This table gives calculated defect formation energy and maximum shift of a host atom for 8 point defects in crystals that contain nitrogen. The method is MACE-MPA-0, and the program is MACE.

```
crystal,crystal structure,defect,defect formation energy (eV),max. shift of a host atom (Å)
Al2Ga2PN3,P3m1,"P-on-N antisite (site 2 of 3), cell of 32 atoms",2.546,0.3
Ga4AsN3,P-43m,"N vacancy, cell of 31 atoms",0.475,0.5
Mo2N,P6_3/mmc,"Mo interstitial, cell of 25 atoms",9.445,0.7
InAlN2,R-3m,"In vacancy, −0.5% biaxial strain in the (0001) plane, cell of 27 atoms",1.302,0.1
Y8C3N,R-3m,"Y vacancy (next to 2 C and 1 N), cell of 23 atoms",2.975,0.3
In3AsPN,P3m1,"P-on-N antisite, cell of 24 atoms",-1.353,0.2
Sc3AlN4,P4/mmm,"O interstitial, cell of 33 atoms",-0.591,0.7
ZrHfCN,R3m,"H interstitial, cell of 29 atoms",1.028,0.1
```

No clear connection between the defect formation energy and the maximum shift of a host atom appears among these crystals.

All defects are taken as neutral. Their energies are given for atoms exchanged with the pure elements.